The table below lists the maximum zone-centre phonon frequency without LO shift, longitudinal speed of sound and mean nearest-neighbour distance of 13 crystals that contain aluminium, all calculated with MACE-MPA-0 in MACE.

| crystal | structure | max. phonon at Γ, no LO shift (cm⁻¹) | longitudinal speed of sound (km/s) | mean nearest-neighbour distance (Å) |
|---|---|---|---|---|
| TiAl4W | Amm2 | 342 | 6.061 | 2.674 |
| VAlMoGe3 | Cm | 306 | 6.232 | 2.665 |
| Zr3Al3Cu2Pd | P-62m | 297 | 5.393 | 2.645 |
| Al6InSb5P2 | R3m | 399 | 4.724 | 2.574 |
| Al2In2BiP3 | Pm | 363 | 4.274 | 2.499 |
| Al2Ga6SbAs7 | P3m1 | 330 | 4.736 | 2.494 |
| Sc6Al2O | Fm-3m | 399 | 6.357 | 2.405 |
| AlAgAs2P2 | C2 | 299 | 3.713 | 2.402 |
| Y4AlN5 | R-3m | 579 | 7.105 | 2.364 |
| AlW4C3 | P6_3/mmc | 537 | 5.410 | 2.212 |
| ScAlGa2O6 | R-3 | 654 | 7.646 | 1.939 |
| AlInCu2O4 | C2/m | 654 | 6.111 | 1.915 |
| Al3InO6 | R-3 | 735 | 8.312 | 1.910 |

Looking at the longitudinal speed of sound, the two ends are Al3InO6 (8.312 km/s) and AlAgAs2P2 (3.713 km/s). Crystals with a higher longitudinal speed of sound mostly also have a higher maximum zone-centre phonon frequency without LO shift.

This does not hold for VAlMoGe3 and Al6InSb5P2, though: the longitudinal speed of sound of VAlMoGe3 is higher (6.232 km/s compared with 4.724 km/s), yet its maximum zone-centre phonon frequency without LO shift is lower than that of Al6InSb5P2 (306 cm⁻¹ compared with 399 cm⁻¹). Zr3Al3Cu2Pd and AlW4C3 have nearly the same longitudinal speed of sound (5.393 km/s and 5.410 km/s), but their maximum zone-centre phonon frequencies without LO shift are clearly different (297 cm⁻¹ and 537 cm⁻¹).